For 10 films with (11-20) faces, the table gives the electron affinity, ionisation energy and band gap as LDA calculations in Quantum ESPRESSO yield them.

| crystal | crystal structure | film | electron affinity (eV) | ionisation energy (eV) | band gap (eV) |
|---|---|---|---|---|---|
| SnC(11-20) | wurtzite | 7.1 Å, H-capped | 2.288 | 4.923 | 2.635 |
| Mg3ZnO4(11-20) | P3m1 | 6.4 Å | 3.325 | 5.716 | 2.392 |
| RbScO2(11-20) | R-3m | 8.0 Å | 1.360 | 3.727 | 2.367 |
| MgZn2O3(11-20) | P3m1 | 4.8 Å | 3.991 | 5.938 | 1.946 |
| Sc2InN3(11-20) | P3m1 | 3.4 Å | 2.906 | 4.348 | 1.441 |
| ScAlCu2O4(11-20) | P-3m1 | 4.5 Å | 3.056 | 4.483 | 1.427 |
| MgHgSe2(11-20) | P3m1 | 8.5 Å | 4.593 | 5.985 | 1.391 |
| Li2NbBiO6(11-20) | R-3 | 7.7 Å | 6.239 | 7.292 | 1.052 |
| InAs(11-20) | wurtzite | 6.4 Å | 4.497 | 5.425 | 0.928 |
| AlGa4As3P2(11-20) | R3m | 5.9 Å | 5.190 | 5.382 | 0.192 |

Of all entries, SnC(11-20) shows the largest band gap (2.635 eV), while AlGa4As3P2(11-20) shows the smallest (0.192 eV). A larger band gap usually goes with a smaller electron affinity, although the trend is not strict. Compare Mg3ZnO4(11-20) with Sc2InN3(11-20): the band gap of Mg3ZnO4(11-20), 2.392 eV, exceeds that of Sc2InN3(11-20), 1.441 eV, yet the electron affinity of Mg3ZnO4(11-20), 3.325 eV, is larger than the 2.906 eV of Sc2InN3(11-20). We also find the reverse behaviour for MgZn2O3(11-20) and ScAlCu2O4(11-20): the band gap of MgZn2O3(11-20) (1.946 eV) is larger than that of ScAlCu2O4(11-20) (1.427 eV), but the electron affinity of MgZn2O3(11-20) (3.991 eV) is larger than that of ScAlCu2O4(11-20) (3.056 eV). With almost equal band gap (2.392 eV for Mg3ZnO4(11-20), 2.367 eV for RbScO2(11-20)), the two crystals still reach quite different values of electron affinity, 3.325 eV and 1.360 eV.